Computed volume per atom and minimum direct gap for crystals of three elements

We calculated the volume per atom and minimum direct gap of 7 crystals of three elements with PBE+D4 in CP2K 2026.2. The results are collected in the table. The mean atomic mass is not a calculated result but follows directly from the formula.

\begin{tabular}{lrrr}
\hline
crystal & volume per atom (Å³) & minimum direct gap (eV) & mean atomic mass (u) \\
\hline
AlB3P4 (Pmm2) & 16.9 & 0.655 & 22.9 \\
AlB3As4 (Pmm2) & 19.2 & 0.592 & 44.9 \\
Li4HN (I4\_1/a) & 9.6 & 2.388 & 7.1 \\
MgSiN2 (I-42d) & 10.7 & 3.880 & 20.1 \\
Al3SbP2 (P3m1) & 23.0 & 0.778 & 44.1 \\
AlB3N4 (Pmm2) & 9.8 & 2.886 & 14.4 \\
AlBN2 (P-6m2) & 11.9 & 2.250 & 16.5 \\
\hline
\end{tabular}

The largest minimum direct gap belongs to MgSiN2 (3.880 eV). The smallest belongs to AlB3As4 (0.592 eV). As a tendency, the minimum direct gap is smaller for the crystals with a larger volume per atom. The tendency fails for MgSiN2 and Li4HN. Although MgSiN2 has the larger volume per atom, 10.7 Å³ against 9.6 Å³, its minimum direct gap of 3.880 eV is larger than the 2.388 eV of Li4HN.